Calculated minimum direct gap, density and mean nearest-neighbour distance are given for 10 crystals that contain strontium, using PBE as implemented in GPAW. Calculations of this kind do not show whether all of these crystals can be made, and some exist only on paper.

```
crystal    structure  minimum direct gap (eV)  density (g/cm³)  mean nearest-neighbour distance (Å)
BaSrCl2F2       R-3m                     3.91              3.5                                 2.82
SrCaGe          Pnma                     0.48              3.6                                 3.14
SrSnS3           R3m                     0.52              4.1                                 2.76
SrPSe3        P2_1/c                     2.13              4.2                                 2.41
SrTiAl2O6     P4/mmm                     0.84              4.7                                 1.98
Sr2ScNbO6       I4/m                     3.04              5.1                                 2.13
SrAl2SnO6         R3                     2.21              5.3                                 1.98
BaSrZr2O6       Amm2                     3.53              5.7                                 2.22
Sr2HfTiO6       Pmm2                     2.90              6.1                                 2.10
SrTaSbO6       F-43m                     2.82              6.5                                 2.07
```

The data show a tendency for mean nearest-neighbour distance to be smaller where density is higher. An exception is BaSrZr2O6, whose density of 5.7 g/cm³ exceeds that of SrTiAl2O6 (4.7 g/cm³), yet whose mean nearest-neighbour distance (2.22 Å) is larger than that of SrTiAl2O6 (1.98 Å).